The following table gives calculated values for 11 crystals of space group P2/c that contain oxygen. The density, lattice parameter b and volume per atom were computed with PET-OMat-S+D3(BJ), and all runs were performed with UPET.

```
crystal	density (g/cm³)	b (Å)	volume per atom (Å³)
NbInO4	6.06	5.86	12.414
HfSnO4	8.17	5.78	12.231
ZnWO4	7.65	5.76	11.331
LaTaO4	7.72	5.71	13.766
MgWO4	6.72	5.70	11.206
ZrHfO4	6.51	5.67	14.178
ZrTiO4	4.34	5.52	12.940
YTaO4	7.50	5.48	12.326
YNbO4	5.51	5.45	12.352
LuTaO4	9.85	5.40	11.802
Hg2SO4	6.78	4.52	17.395
```

At the upper end of the range, NbInO4 reaches a lattice parameter b of 5.86 Å. At the lower end stands Hg2SO4, with 4.52 Å. A comparison of volume per atom and lattice parameter b across the table reveals no clear trend.